### Computed density and lattice parameter c in crystals of space group P6_222

The table below lists the density and lattice parameter c of 10 crystals of space group P6_222, which I calculated with revTPSS in VASP 6.6.1.

```
crystal  density (g/cm³)  c (Å)
TiO2                 2.2   6.32
GeO2                 3.5   5.92
VSi2                 4.8   6.32
VGa2                 7.3   6.54
VAs2                 7.4   7.03
Al2W                 8.7   6.75
WSi2                10.1   6.59
VPb2                11.6   7.56
WAs2                11.7   7.46
WGe2                12.3   6.77
```

VPb2 had the largest lattice parameter c in the table (7.56 Å), and GeO2 had the smallest lattice parameter c (5.92 Å). There was a general tendency for a larger lattice parameter c to go with a higher density. VAs2 and WSi2 did not fit this. The lattice parameter c of VAs2 was larger (7.03 Å against 6.59 Å), but its density was lower, 7.4 g/cm³ against 10.1 g/cm³. I found a further exception in VPb2 compared with WGe2. The lattice parameter c of VPb2 was larger (7.56 Å vs. 6.77 Å), but the density of VPb2 was lower (11.6 g/cm³ vs. 12.3 g/cm³).